Calculated volume per atom and density of states near the Fermi level of crystals that contain tin

For 7 crystals that contain tin, the volume per atom and density of states near the Fermi level were calculated with revPBE+D3(BJ) using VASP. The results are given in the table.

```json
[
  {"crystal": "SnC (Pnnm)", "volume per atom (Å³)": 16.4, "DOS within 0.2 eV of the Fermi level (states/eV per atom)": 0.10},
  {"crystal": "MgZnAgSn (F-43m)", "volume per atom (Å³)": 18.8, "DOS within 0.2 eV of the Fermi level (states/eV per atom)": 0.45},
  {"crystal": "SnPbBi2 (R3m)", "volume per atom (Å³)": 31.8, "DOS within 0.2 eV of the Fermi level (states/eV per atom)": 0.56},
  {"crystal": "MgInAgSn (F-43m)", "volume per atom (Å³)": 21.9, "DOS within 0.2 eV of the Fermi level (states/eV per atom)": 0.37},
  {"crystal": "MgAgAuSn (F-43m)", "volume per atom (Å³)": 18.6, "DOS within 0.2 eV of the Fermi level (states/eV per atom)": 0.29},
  {"crystal": "MgCdAgSn (F-43m)", "volume per atom (Å³)": 20.7, "DOS within 0.2 eV of the Fermi level (states/eV per atom)": 0.47},
  {"crystal": "MgAgHgSn (F-43m)", "volume per atom (Å³)": 20.8, "DOS within 0.2 eV of the Fermi level (states/eV per atom)": 0.48}
]
```

For most pairs of crystals in the table, the one with the higher density of states near the Fermi level also has the larger volume per atom. Although the density of states near the Fermi level of MgCdAgSn (0.47 states/eV per atom) is higher than that of MgInAgSn (0.37 states/eV per atom), the volume per atom of MgCdAgSn (20.7 Å³) is smaller than that of MgInAgSn (21.9 Å³).